Crystals of space group Cm that contain chlorine: band gaps

This record gives calculated band gaps for 9 crystals of space group Cm that contain chlorine. The calculations were run in GPAW with HSE06@PBE. Structural relaxation had been done separately, with PBE+D3(BJ). The mean atomic mass was not a result of the calculations. It followed from the chemical formula.

```
crystal       band gap (eV)  mean atomic mass (u)
BiSbCl                 0.33                122.06
Zr2CdHgP3Cl3           1.11                 69.47
BiPN2Cl4               2.14                 51.22
Br2Cl3F3               3.10                 40.39
Ga4N3Cl3               3.15                 42.73
SbPN2Cl4               3.78                 40.32
MgPbBr2Cl2             3.91                 77.04
MgCdBr2Cl2             4.48                 61.24
Mg2Br3Cl               5.78                 53.96
```

Of all entries, Mg2Br3Cl had the largest band gap (5.78 eV) and BiSbCl the smallest (0.33 eV). Across these crystals, the mean atomic mass gave no useful indication of the band gap.